Calculated values: volume per atom and density of crystals of space group P6_3/mmc that contain iron

For 8 crystals of space group P6_3/mmc that contain iron I calculated volume per atom and density with CHGNet 0.3.0. The runs were done in the chgnet package, and the results are in the table.

```
crystal	volume per atom (Å³)	density (g/cm³)
Fe3Mo	11.760	9.30
Fe	10.202	9.09
Fe3Sn	14.170	8.39
RbFeCl3	25.596	3.21
HfFe2	14.228	11.29
Fe2Mo	12.122	9.48
Fe3Ge	11.938	8.35
GaFe3	12.082	8.15
```

The largest volume per atom in the table belongs to RbFeCl3 (25.596 Å³), the smallest to Fe (10.202 Å³). Sorted by density, the volume per atom values are scattered without a clear pattern. For reference: density = mean atomic mass / volume per atom. In u and Å³, the factor 1.6605 converts the result to g/cm³.